The following table holds calculated values. It gives the degree of spin polarisation near the Fermi level and net spin moment per atom for 6 crystals of the Cu3Au type. The calculations used BLYP in SIESTA. Before these calculations, the structures were relaxed with another method. That method was PBEsol. The mean atomic mass is not a result of the calculations. It follows from the formula of each crystal.

```
crystal  mean atomic mass (u)  degree of spin polarisation (%)  net moment per atom (μB)
Fe3Ge                      60                            57.63                     1.585
Fe3Pt                      91                            51.01                     2.079
Co3Rh                      70                            41.45                     1.359
VPt3                      159                            70.70                     0.335
Ni3Pt                      93                            66.92                     0.569
FeNi3                      58                            59.68                     1.170
```

No crystal in the table has a degree of spin polarisation near the Fermi level above that of VPt3, which is 70.70 %. None has a degree of spin polarisation near the Fermi level below that of Co3Rh, which is 41.45 %. The table shows a tendency. The net spin moment per atom mostly falls as the degree of spin polarisation near the Fermi level grows. Fe3Ge and Co3Rh go against this tendency. The degree of spin polarisation near the Fermi level of Fe3Ge is higher, at 57.63 % against 41.45 %. Yet its net spin moment per atom is larger, at 1.585 μB against 1.359 μB.